## Change in volume per atom and distance to the site's neighbours for a set of point defects in crystals that contain indium

Listed below are the change in volume per atom and distance to the site's neighbours of 10 point defects in crystals that contain indium. None of the values is taken from experiment: each was calculated with PBE+D3(BJ), with CP2K 2026.2 used for the runs.

| crystal | crystal structure | defect | change in volume (%) | mean distance to neighbours (Å) |
|---|---|---|---|---|
| Ga2In2SbAs3 | Amm2 | 25% Pb | 2.74 | 2.80 |
| Ga2In5Sb7 | R3m | 14.3% Te | 2.53 | 2.94 |
| In2CdSe4 | Aem2 | 25% Sn | 1.64 | 2.72 |
| GaInSe2 | R3m | 25% Pb, +2% biaxial strain in the (0001) plane | 1.62 | 2.85 |
| Ga2InSb3 | I-4m2 | Sn-doped, cell of 30 atoms | 0.94 | 2.85 |
| In2SeS | P-6m2 | 25% Cd | 0.62 | 2.56 |
| In4AsP3 | Amm2 | S-doped, cell of 32 atoms | 0.33 | 2.63 |
| AlInAs2 | P-4m2 | 12.5% Cd, +2.4% biaxial strain in the (001) plane | 0.10 | 2.63 |
| In4As3P | P-4m2 | Cd-doped, cell of 32 atoms | -0.33 | 2.61 |
| GaIn2AsP2 | P3m1 | Zn-doped, cell of 24 atoms | -0.35 | 2.45 |

The distance to the site's neighbours and the change in volume per atom are seen to rise together in most cases, so that crystals with a larger distance to the site's neighbours tend to show a larger change in volume per atom. If Sn-doped Ga2InSb3 is compared with In2CdSe4 with 25% Sn, the tendency is seen to be reversed. The distance to the site's neighbours of Sn-doped Ga2InSb3 (2.85 Å) is larger than that of In2CdSe4 with 25% Sn (2.72 Å), whereas its change in volume per atom (0.94 %) is smaller than that of In2CdSe4 with 25% Sn (1.64 %). Likewise, the tendency is not followed by AlInAs2 with 12.5% Cd and In2SeS with 25% Cd. For AlInAs2 with 12.5% Cd, a distance to the site's neighbours of 2.63 Å is found, against 2.56 Å for In2SeS with 25% Cd, while the change in volume per atom of AlInAs2 with 12.5% Cd (0.10 %) is smaller than that of In2SeS with 25% Cd (0.62 %). The change in volume per atom ranges from -0.35 % for Zn-doped GaIn2AsP2 to 2.74 % for Ga2In2SbAs3 with 25% Pb. A mean change in volume per atom of -0.12 % is obtained for the 3 crystals that contain phosphorus, and one of 1.46 % for the rest.